**Films that contain phosphorus, ionisation energy and band gap**

The ionisation energy and band gap in this table come from PBEsol+D3 calculations in GPAW and cover 10 films that contain phosphorus. All structures come from an earlier relaxation with PBE.

```
crystal,crystal structure,film,ionisation energy (eV),band gap (eV)
In3AsP2(100),I-4m2,8.5 Å,5.1,1.1
Ga3Sb2P(100),I-4m2,8.5 Å,4.6,0.3
AlGa3As2P2(010),Cm,4.0 Å,5.5,1.9
GaIn2AsP2(010),Imm2,8.3 Å,5.1,0.9
AlIn2AsP2(11-20),P3m1,6.2 Å,5.3,0.6
Al2PN(11-20),P3m1,5.2 Å,5.3,1.3
GaAlP2(100),P-4m2,17.5 Å,5.5,1.1
In2AsP(11-20),R3m,10.7 Å,5.0,0.8
Ga2PN(11-20),P3m1,7.1 Å,5.4,1.0
Al3Ga3Sb3As2P(10-10),P31m,12.5 Å,4.8,0.6
```

Of all entries, AlGa3As2P2(010) has the largest band gap, at 1.9 eV, and Ga3Sb2P(100) has the smallest, at 0.3 eV. Sorting by ionisation energy puts the crystals roughly, but not exactly, in order of rising band gap. AlIn2AsP2(11-20) does not fit the trend. Compared with In3AsP2(100), its ionisation energy is higher (5.3 eV against 5.1 eV), while its band gap is smaller (0.6 eV against 1.1 eV).